Calculated net spin moment per atom and layer spacing for sheets that contain sulfur

Here are 6 sheets that contain sulfur, each with its net spin moment per atom and layer spacing. None of these numbers is measured. They come from rev-vdW-DF2 calculations that I ran in VASP.

\begin{tabular}{lrr}
\hline
crystal & net moment per atom (μB) & layer spacing (Å) \\
\hline
MnBi2S4 & 0.7 & 12.36 \\
CrSbS3 & 0.6 & 9.15 \\
Mn2P2Te3S3 & 0.9 & 6.70 \\
FeCoP2S6 & 0.5 & 6.28 \\
VS2 & 0.3 & 5.96 \\
MnPtS4 & 0.5 & 5.33 \\
\hline
\end{tabular}

Crystals with a larger layer spacing mostly turn out to have a larger net spin moment per atom as well. The tendency does not hold for MnBi2S4 compared with Mn2P2Te3S3. Although the layer spacing of MnBi2S4 is larger (12.36 Å against 6.70 Å), its net spin moment per atom, 0.7 μB, is smaller than the 0.9 μB of Mn2P2Te3S3.